The following table holds 9 crystals of space group C2/m together with their volume per atom and Young's modulus, all calculated by me with PET-OMAD-S in UPET 0.3.1.

| crystal | volume per atom (Å³) | Young's modulus (GPa) |
|---|---|---|
| Pt2IrTe6 | 24.3 | 67.92 |
| Sb2PS2 | 22.3 | 60.73 |
| SiGe2 | 21.7 | 108.37 |
| Si | 20.8 | 119.09 |
| CaAsP2 | 20.3 | 75.11 |
| AgAu4 | 16.9 | 72.42 |
| Ti5Se2S2 | 16.7 | 106.48 |
| VW3Si6Ge2 | 13.6 | 369.07 |
| Ta2Nb3VC6 | 10.7 | 391.96 |

- Crystals with a higher Young's modulus mostly have a smaller volume per atom.
- I note an exception in SiGe2 and AgAu4: SiGe2 has the higher Young's modulus (108.37 GPa, against 72.42 GPa for AgAu4), while its volume per atom of 21.7 Å³ is larger than the 16.9 Å³ of AgAu4.
- In this table Pt2IrTe6 has the largest volume per atom, 24.3 Å³, and Ta2Nb3VC6 the smallest, 10.7 Å³.